For this report, 15 crystals that contain nickel were studied. Their densities of states near the Fermi level, as calculated with HISS in the unnamed code, are shown in the table. A separate method, r2SCAN, was used to relax the crystal structures before these calculations were made. It should be said that the mean atomic mass is taken from the formula and not from the calculations.

```
crystal            mean atomic mass (u)  DOS within 0.2 eV of the Fermi level (states/eV per atom)
NbAl5Ni2 (I4/mmm)                    43                                                       0.17
ZnNiCu2 (P4/mmm)                     63                                                       0.21
MgGa3Ni4 (R-3m)                      59                                                       0.26
In3Ni2Au (Cmmm)                     110                                                       0.35
In2Ni3Sn (P6/mmm)                    87                                                       0.35
In2Ni3Sb (P6/mmm)                    88                                                       0.39
Ni3AuSn2 (P6/mmm)                   102                                                       0.39
In2Ni3Ag (P6/mmm)                    86                                                       0.41
CaNi2Ge2 (I4/mmm)                    61                                                       0.42
ScNiGe (P-62m)                       59                                                       0.43
NiCu2Pt (P4/mmm)                     95                                                       0.43
Ni3Sn2Sb (P6/mmm)                    89                                                       0.43
In2Ni3Au (P6/mmm)                   100                                                       0.43
NiRu2 (P-62m)                        87                                                       0.82
Nb2Ni (I4/mcm)                       82                                                       0.82
```

Knowing the density of states near the Fermi level of a crystal here does not say much about its mean atomic mass.